## Crystals that contain cobalt and their net spin moment per atom, degree of spin polarisation near the Fermi level, volume per atom and density of states near the Fermi level

The numbers below are calculated, not measured. They give net spin moment per atom, degree of spin polarisation near the Fermi level, volume per atom and density of states near the Fermi level for 11 crystals that contain cobalt, from PBE runs in VASP.

```
crystal      structure  net moment per atom (μB)  degree of spin polarisation (%)  volume per atom (Å³)  DOS within 0.2 eV of the Fermi level (states/eV per atom)
Zr3CoPd2Ge3       Amm2                      0.04                               16                16.831                                                      0.637
Co3IrSi4            Pm                      0.06                               17                12.342                                                      0.408
CoPd5SiGe2          Pm                      0.12                               57                14.826                                                      0.529
Nb3CoAgMo3          R3                      0.17                               10                16.210                                                      1.144
Co2Cu3AgSn2       Amm2                      0.21                               32                14.712                                                      0.697
CoNiRu2           P3m1                      0.51                               23                12.557                                                      1.226
CoNi3Pd2          Amm2                      0.75                               77                12.495                                                      1.395
Co3Cu2            P3m1                      0.95                               60                11.303                                                      0.831
Co2Cu           I4/mcm                      1.13                               71                11.906                                                      1.149
Fe3Co2Ni         P-3m1                      2.07                               77                11.504                                                      1.241
Fe3Co5            Pmm2                      2.09                               66                11.346                                                      0.879
```

Of all these crystals, CoNi3Pd2 has the highest density of states near the Fermi level and Co3IrSi4 the lowest. The values are 1.395 states/eV per atom and 0.408 states/eV per atom. There is a rough trend. A larger net spin moment per atom mostly comes with a higher density of states near the Fermi level.

The trend breaks for Fe3Co5 and CoNi3Pd2. Their net spin moments per atom are 2.09 μB and 0.75 μB, their densities of states near the Fermi level 0.879 states/eV per atom and 1.395 states/eV per atom. So Fe3Co5 has the larger net spin moment per atom but a lower density of states near the Fermi level. I split the table. The 3 crystals that contain nickel average 1.287 states/eV per atom in density of states near the Fermi level. The remaining ones average 0.784 states/eV per atom.